# Results for crystals that contain selenium: Fermi velocities

Using Quantum ESPRESSO with PBEsol, we computed Fermi velocities for 9 crystals that contain selenium. The values follow. Prior to these runs, each structure was relaxed with PBE. The mean atomic mass is taken from the formula rather than computed.

| crystal | mean Fermi velocity (×10⁵ m/s) | mean atomic mass (u) |
|---|---|---|
| HgPbTeSe (R3m) | 5.1 | 153.59 |
| Hg2TeSe (R-3m) | 6.3 | 151.94 |
| TaPbSe2 (P-6m2) | 4.9 | 136.52 |
| Hg2SeS (R-3m) | 5.2 | 128.05 |
| ZnPtSe2 (P-3m1) | 5.2 | 104.60 |
| NiPtSe2 (P-3m1) | 4.1 | 102.93 |
| CsTiSeO (Pmm2) | 1.9 | 68.94 |
| MnSe (NiAs type) | 4.0 | 66.95 |
| TiSe (NiAs type) | 2.4 | 63.42 |

- Values of Fermi velocity run from 1.9 ×10⁵ m/s (CsTiSeO) up to 6.3 ×10⁵ m/s (Hg2TeSe).
- Crystals whose Fermi velocity is higher tend to have a higher mean atomic mass as well.
- An exception: ZnPtSe2 has the higher Fermi velocity (5.2 ×10⁵ m/s against 4.9 ×10⁵ m/s for TaPbSe2) but a lower mean atomic mass (104.60 u against 136.52 u).
- Crystals that contain mercury (3 in all) average 5.5 ×10⁵ m/s in Fermi velocity, against 3.8 ×10⁵ m/s for the remaining ones.